Calculated change in volume per atom and distance to the site's neighbours for selenium-doped crystals that contain chlorine

The change in volume per atom and distance to the site's neighbours of 11 selenium-doped crystals that contain chlorine were computed at the MACE-MPA-0 level with MACE 0.3.16. The table below collects the results.

\begin{tabular}{lrrrr}
\hline
crystal & crystal structure & defect & change in volume (\%) & mean distance to neighbours (Å) \\
\hline
K4I3Cl & Pm-3m & Se-doped, cell of 32 atoms & 3.30 & 3.33 \\
Cs2LiCl3 & Cmcm & Se-doped, cell of 24 atoms & 2.73 & 2.56 \\
Li3BrCl2 & Immm & Se-doped, cell of 30 atoms & 2.07 & 2.63 \\
KCl & CsCl type & Se-doped, cell of 32 atoms & 1.88 & 3.31 \\
Rb3Cr2Cl9 & P6\_3/mmc & Se-doped, cell of 28 atoms & 1.64 & 2.46 \\
KNaCl2 & P4/mmm & Se-doped, cell of 32 atoms & 1.42 & 2.96 \\
Ca3AsCl3 & Pm-3m & Se-doped, cell of 28 atoms & 1.32 & 2.81 \\
RbCl & Cmmm & Se-doped, −1.2\% biaxial strain in the (110) plane, cell of 32 atoms & 0.87 & 3.36 \\
LaCl3 & P6\_3/m & Se-doped, cell of 24 atoms & 0.73 & 3.36 \\
AlH6ClO4 & C2/c & Se-doped, cell of 48 atoms & -0.46 & 2.34 \\
K4Br3Cl & Pm-3m & Se-doped, cell of 32 atoms & -1.46 & 3.19 \\
\hline
\end{tabular}

At 3.30 %, Se-doped K4I3Cl showed the largest change in volume per atom of the table. Se-doped K4Br3Cl showed the smallest change in volume per atom, at −1.46 %. No clear relation between change in volume per atom and distance to the site's neighbours was seen in this table.